For 8 crystals that contain arsenic, the mean nearest-neighbour distance, maximum zone-centre phonon frequency without LO shift, formation energy and minimum optical phonon frequency were computed at the HSE06 level with the unnamed code. The table gives the results.

```
crystal             mean nearest-neighbour distance (Å)  max. phonon at Γ, no LO shift (cm⁻¹)  formation energy (eV/atom)  min. optical phonon at Γ (cm⁻¹)
As2SeO2 (I4/mmm)                                  2.274                                 463.8                       −0.34                           −253.6
Sr2NiCuAs2 (P-6m2)                                2.674                                 223.4                       −0.89                             75.7
InAsF6 (R-3)                                      1.904                                 681.0                       −2.19                             18.9
Lu2BiAs (P4/nmm)                                  2.791                                 220.2                       −0.88                            −32.3
SiSnAs2 (I-42d)                                   2.501                                 405.1                        0.11                             40.2
ZnTlAsSe (R3m)                                    2.532                                 218.1                       −0.34                             41.4
Ga3AsN2 (Cmc2_1)                                  2.050                                 617.6                       −0.34                            103.1
Cu3AsS4 (P-43m)                                   2.257                                 353.4                       −0.28                             67.2
```

The formation energy is highest for SiSnAs2 at 0.11 eV/atom and lowest for InAsF6 at −2.19 eV/atom. Knowing the formation energy of a crystal here says little about its minimum optical phonon frequency. Negative entries in the phonon table stand for imaginary frequencies. Where they appear, the structure is not stable in this form.